### Calculated mean nearest-neighbour distance, surface energy, density of states near the Fermi level and band gap of films that contain zinc

The table lists the mean nearest-neighbour distance, surface energy, density of states near the Fermi level and band gap of 15 films that contain zinc, calculated with PBE in the unnamed code.

| crystal | crystal structure | film | mean nearest-neighbour distance (Å) | surface energy (J/m²) | DOS within 0.2 eV of the Fermi level (states/eV per atom) | band gap (eV) |
|---|---|---|---|---|---|---|
| Zn2AuPd(110) | Heusler | 6.6 Å | 2.67 | 0.900 | 0.37 | 0.00 |
| MgZnSe2(110) | P4/mmm | 8.2 Å | 2.65 | 0.263 | 0.10 | 0.00 |
| ZnPd(101) | P4/mmm | 13.3 Å | 2.64 | 1.149 | 0.29 | 0.00 |
| Mg2ZnAg(110) | Heusler | 9.4 Å | 2.87 | 0.732 | 0.37 | 0.00 |
| ZnAgPt2(110) | P4/mmm | 6.1 Å | 2.67 | 1.422 | 0.56 | 0.00 |
| Zn2NiPd(110) | Pmmm | 8.6 Å | 2.53 | 1.248 | 0.38 | 0.00 |
| ZnPb(110) | CsCl type | 10.4 Å | 3.10 | 0.302 | 0.45 | 0.00 |
| LaZnNiSi(100) | Cmmm | 8.3 Å | 2.54 | 1.077 | 0.62 | 0.00 |
| TiZn2Ni2Au(110) | P4mm | 4.2 Å | 2.48 | 1.266 | 0.75 | 0.00 |
| ZnCu2PbS4(100) | I-4 | 11.1 Å | 2.29 | 0.473 | 0.51 | 0.00 |
| ZnCuS2(11-20) | P3m1 | 9.4 Å | 2.25 | 0.398 | 0.55 | 0.00 |
| Mg3ZnIn2(010) | P-62m | 5.0 Å | 2.99 | 0.558 | 0.44 | 0.00 |
| ZnNiSn8(100) | C222 | 12.9 Å | 2.68 | 0.508 | 0.51 | 0.00 |
| Zn2Cu5(11-20) | R-3m | 5.3 Å | 2.49 | 1.298 | 0.32 | 0.00 |
| MnZnPd4(010) | P2_1/m | 4.1 Å | 2.58 | 1.387 | 0.44 | 0.00 |

Of all entries, ZnAgPt2(110) has the highest surface energy (1.422 J/m²) and MgZnSe2(110) the lowest (0.263 J/m²). No clear link between mean nearest-neighbour distance and surface energy appears in these data.